**Density and lattice parameter a for a set of crystals of the CdI2 type**

For this exercise we computed the density and lattice parameter a of 9 crystals of the CdI2 type with r2SCAN+SOC, using the unnamed code, and collected the results in the following table. The mean atomic mass in the table is not a result of the calculations, since it follows directly from the chemical formula.

```
crystal  density (g/cm³)  mean atomic mass (u)  a (Å)
Ti2N               4.921                    37   2.99
W2C               16.853                   127   3.05
Ti2C               4.490                    36   3.06
Ta2C              15.014                   125   3.11
Hf2N              13.278                   124   3.22
Hf2C              12.443                   123   3.28
Zr2N               6.624                    65   3.29
Zr2C               6.164                    65   3.33
Zr2S               5.841                    72   3.53
```

The lattice parameter a ranges from 2.99 Å for Ti2N up to 3.53 Å for Zr2S. For this set of crystals, the lattice parameter a neither rises nor falls in any recognisable way with the density.